Table of density of states near the Fermi level, mean nearest-neighbour distance and formation energy: crystals that contain gallium

The table below lists the density of states near the Fermi level, mean nearest-neighbour distance and formation energy of 13 crystals that contain gallium. I calculated all values with LDA in VASP 6.6.1.

| crystal | structure | DOS within 0.2 eV of the Fermi level (states/eV per atom) | mean nearest-neighbour distance (Å) | formation energy (eV/atom) |
|---|---|---|---|---|
| ScGa3C3 | P-6m2 | 0.551 | 1.9948 | 0.63 |
| GaIn3P4 | I-43m | 0.373 | 2.5124 | 0.14 |
| GaB2SbN2 | P3m1 | 0.157 | 1.6742 | −0.01 |
| GaGe2SbTe5 | P3m1 | 0.290 | 2.8836 | −0.12 |
| Ga3InAs2N2 | Amm2 | 0.177 | 2.1323 | −0.15 |
| GaAuSeS | P3m1 | 0.210 | 2.3478 | −0.26 |
| NbVGa6 | C2/m | 0.221 | 2.5922 | −0.30 |
| Zr3Ga3In2 | P-6m2 | 0.600 | 2.8603 | −0.33 |
| Ti3Ga | I4/mmm | 0.922 | 2.7074 | −0.36 |
| Mn2CrGaN | P4/mmm | 1.001 | 2.0018 | −0.48 |
| GaInPd4 | P-6m2 | 0.290 | 2.5753 | −0.53 |
| GaSiGeO6 | P2 | 0.875 | 1.6643 | −2.05 |
| La2TiGaO6 | P4/mmm | 0.414 | 2.0794 | −3.34 |

I find the largest mean nearest-neighbour distance for GaGe2SbTe5 (2.8836 Å) and the smallest for GaSiGeO6 (1.6643 Å). No clear tendency links the formation energy to the mean nearest-neighbour distance among these crystals. Although GaB2SbN2 and GaSiGeO6 have nearly equal mean nearest-neighbour distances, 1.6742 Å and 1.6643 Å, their formation energies of −0.01 eV/atom and −2.05 eV/atom are clearly different.